Point defects in crystals that contain nitrogen: maximum shift of a host atom, defect formation energy, density of states near the Fermi level and outward shift of the neighbours

Maximum shift of a host atom, defect formation energy, density of states near the Fermi level and outward shift of the neighbours of 17 point defects in crystals that contain nitrogen, from PBEsol calculations in VASP.

\begin{tabular}{lrrrrrr}
\hline
crystal & crystal structure & defect & max. shift of a host atom (Å) & defect formation energy (eV) & DOS within 0.4 eV of the Fermi level (states/eV per atom) & mean outward shift of neighbours (Å) \\
\hline
Zr2AlN & P6\_3/mmc & Al-on-N antisite, cell of 32 atoms & 0.206 & 7.6 & 0.40 & 0.20 \\
ZrTiN2 & P-6m2 & Ti vacancy, cell of 35 atoms & 0.125 & 5.1 & 0.31 & 0.11 \\
ZrNb2CN2 & I4/mmm & Zr vacancy, cell of 29 atoms & 0.085 & 4.5 & 0.33 & -0.01 \\
Hf2TiCN2 & P3m1 & Hf vacancy (next to 6 N), cell of 23 atoms & 0.104 & 3.7 & 0.19 & 0.10 \\
Nb7MoN8 & Pmm2 & Nb vacancy (site 5 of 5), cell of 31 atoms & 0.072 & 2.4 & 0.29 & 0.04 \\
Hf4C3N & R-3m & N-on-C antisite (site 1 of 2), cell of 32 atoms & 0.026 & -2.0 & 0.18 & 0.01 \\
WMoN2 & P-6m2 & W-on-Mo antisite, cell of 32 atoms & 0.021 & 0.5 & 0.52 & -0.02 \\
Al3GaAs2N2 & R3m & Al-on-Ga antisite, cell of 32 atoms & 0.032 & -0.6 & 0.16 & -0.02 \\
HfTaCN & R3m & Hf-on-Ta antisite, cell of 28 atoms & 0.025 & -1.2 & 0.27 & 0.02 \\
HfTiCN & I-4m2 & C vacancy (next to 2 Hf and 4 Ti), cell of 31 atoms & 0.126 & 0.9 & 0.30 & 0.11 \\
Nb3MoN4 & P-6m2 & Mo-on-Nb antisite (site 2 of 2), cell of 32 atoms & 0.022 & 1.9 & 0.38 & -0.02 \\
ZrNbCN & P4/mmm & N vacancy, cell of 31 atoms & 0.088 & 3.1 & 0.37 & 0.07 \\
Hf3TiN4 & Pm-3m & Hf vacancy, cell of 31 atoms & 0.092 & 3.2 & 0.35 & 0.04 \\
ZrHfN2 & R-3m & Hf-on-Zr antisite, cell of 28 atoms & 0.040 & 0.0 & 0.32 & -0.04 \\
WMo3N4 & P-6m2 & Mo vacancy (site 2 of 2), cell of 31 atoms & 0.100 & 0.1 & 0.38 & 0.00 \\
Al2PN & R-3m & Al-on-P antisite, cell of 28 atoms & 0.255 & 0.8 & 0.16 & 0.10 \\
TaNbCN & P3m1 & C vacancy (next to 6 Ta), cell of 31 atoms & 0.082 & 1.5 & 0.40 & 0.02 \\
\hline
\end{tabular}

The Al-on-N antisite in Zr2AlN tops the table in outward shift of the neighbours with 0.20 Å, and the Hf-on-Zr antisite in ZrHfN2 comes last with −0.04 Å. Outward shift of the neighbours and maximum shift of a host atom tend to rise together in this table. An exception is the Nb vacancy in Nb7MoN8: its outward shift of the neighbours is larger than that of the Mo vacancy in WMo3N4 (0.04 Å against 0.00 Å), yet its maximum shift of a host atom is smaller (0.072 Å against 0.100 Å). The tendency also fails for the Hf-on-Ta antisite in HfTaCN and the Zr vacancy in ZrNb2CN2: with a larger outward shift of the neighbours than the Zr vacancy in ZrNb2CN2 (0.02 Å against −0.01 Å), the Hf-on-Ta antisite in HfTaCN still has a smaller maximum shift of a host atom (0.025 Å against 0.085 Å). For the 4 crystals that contain titanium, the mean outward shift of the neighbours is 0.09 Å, compared with 0.03 Å for the rest. Each defect is neutral, and its energy counts atoms as exchanged with the pure elements.